### Maximum gap near the Fermi level and maximum atomic spin moment across a set of point defects in crystals that contain caesium

Below, 9 point defects in crystals that contain caesium are compared by their maximum gap near the Fermi level and maximum atomic spin moment, each calculated with LDA as implemented in SIESTA 5.4.2. We used crystal structures relaxed earlier with PBEsol.

| crystal | crystal structure | defect | max. gap near the Fermi level (eV) | max. spin moment of an atom (μB) |
|---|---|---|---|---|
| CsKAs2F12 | P-1 | 25% Si | 4.93 | 0.2 |
| Cs3ZnBr5 | I4/mcm | Ga-doped, cell of 36 atoms | 1.96 | 0.3 |
| Cs2HgS2 | Pbam | Ag-doped, cell of 30 atoms | 1.95 | 0.3 |
| Cs2Mg2I3Br3 | P-6m2 | Cu-doped, cell of 30 atoms | 2.88 | 0.3 |
| CsCl | rock salt | Cl interstitial, cell of 33 atoms | 4.18 | 0.4 |
| CsBr | CsCl type | Te-doped, cell of 32 atoms | 3.25 | 0.8 |
| Cs2NiO2 | I4/mmm | Ga-doped, cell of 25 atoms | 0.82 | 1.1 |
| Cs2ReCl6 | Fm-3m | Se-doped, cell of 36 atoms | 0.45 | 2.1 |
| CsKMnH6 | F-43m | Cr-doped, cell of 36 atoms | 1.87 | 2.9 |

Among these crystals, Cr-doped CsKMnH6 has the largest maximum atomic spin moment at 2.9 μB, while CsKAs2F12 with 25% Si has the smallest at 0.2 μB. The maximum atomic spin moment and the maximum gap near the Fermi level tend to run counter to each other, with a larger maximum atomic spin moment generally accompanied by a smaller maximum gap near the Fermi level. Te-doped CsBr does not fit this tendency: its maximum atomic spin moment is larger than that of Ag-doped Cs2HgS2 (0.8 μB against 0.3 μB), yet its maximum gap near the Fermi level is larger (3.25 eV against 1.95 eV).